## Computed mean nearest-neighbour distance, Young's modulus and minimum optical phonon frequency across crystals of space group Imm2

This table covers 18 crystals of space group Imm2. It shows mean nearest-neighbour distance, Young's modulus and minimum optical phonon frequency. Each value is a SevenNet-0 result from SevenNet.

| crystal | mean nearest-neighbour distance (Å) | Young's modulus (GPa) | min. optical phonon at Γ (cm⁻¹) |
|---|---|---|---|
| ZrHfRe2W2 | 2.7929 | 89.27 | 21.5 |
| GaIn2Sb3 | 2.7635 | 35.15 | 45.8 |
| TiTaMo2 | 2.7464 | 105.87 | 100.0 |
| La2GaPt2As | 2.7390 | 46.17 | 39.7 |
| In5Sb2As3 | 2.7173 | 36.38 | 36.1 |
| In3As2P | 2.6094 | 51.44 | 57.2 |
| Nb2PbS | 2.5715 | 72.33 | 53.9 |
| Nb2AsP | 2.5690 | 153.39 | 73.0 |
| PtW3Si5 | 2.5240 | 111.49 | 67.7 |
| Al5Sb2As3 | 2.5090 | 64.53 | 55.5 |
| In3AsPN | 2.4128 | 49.59 | 39.2 |
| ZrHfTiN3 | 2.2144 | 286.98 | 117.3 |
| TaNb3N4 | 2.1789 | 255.31 | 80.4 |
| TaVN2 | 2.1447 | 289.02 | 148.3 |
| BaRu2PbO6 | 2.1294 | 99.40 | 49.1 |
| Ti4MoCN4 | 2.1089 | 313.26 | 88.6 |
| YNbO4 | 1.9706 | 44.38 | 37.0 |
| TiNbO4 | 1.9169 | 42.17 | 84.8 |

Young's modulus spans from 35.15 GPa for GaIn2Sb3 to 313.26 GPa for Ti4MoCN4. So Ti4MoCN4 has the highest Young's modulus and GaIn2Sb3 the lowest Young's modulus. There is a tendency here. Crystals with a higher Young's modulus mostly show a higher minimum optical phonon frequency too. One exception is ZrHfRe2W2 compared with TiNbO4. The Young's modulus of ZrHfRe2W2 is higher (89.27 GPa against 42.17 GPa). Its minimum optical phonon frequency, 21.5 cm⁻¹, is still lower than the 84.8 cm⁻¹ of TiNbO4. The 5 crystals that contain nitrogen have a mean Young's modulus of 238.83 GPa. The others average 73.23 GPa.